## Calculated surface energy and mean nearest-neighbour distance of films with (101) faces

For 13 films with (101) faces, the surface energy and mean nearest-neighbour distance were calculated with r2SCAN using the unnamed plane-wave code. The results are given below.

```
crystal        crystal structure    film  surface energy (J/m²)  mean nearest-neighbour distance (Å)
V4W3(101)                 I4/mmm   9.1 Å                    3.4                                 2.54
V8Pt(101)                 I4/mmm   5.7 Å                    2.9                                 2.42
Nb2Ni(101)                I4/mcm  11.4 Å                    2.6                                 2.53
BeO(101)                P4_2/mnm   9.3 Å                    1.8                                 1.56
GeO2(101)                 rutile   9.7 Å                    1.8                                 1.80
Ti5AlSb2(101)             I4/mcm  11.5 Å                    1.7                                 2.71
V5S4(101)                   I4/m   5.9 Å                    1.6                                 2.29
TiAu4(101)                  I4/m   6.7 Å                    1.5                                 2.69
NiRuSi4(101)              P4/mmm   6.4 Å                    1.2                                 2.30
GdNbO4(101)               I4_1/a  14.2 Å                    1.2                                 1.94
Y2BiO2(101)               I4/mmm   7.4 Å                    1.0                                 2.38
NiIrSn4(101)              P4/mmm   3.6 Å                    0.8                                 2.67
CuO(101)                P4_2/mmc  12.8 Å                    0.8                                 1.88
```

The mean nearest-neighbour distance of V8Pt(101) (2.42 Å) is close to that of Y2BiO2(101) (2.38 Å), whereas the surface energy differs markedly, at 2.9 J/m² and 1.0 J/m². The mean nearest-neighbour distance and the surface energy show no clear relation in this table. The mean surface energy is 2.6 J/m² among the 3 crystals that contain vanadium and 1.4 J/m² among the others.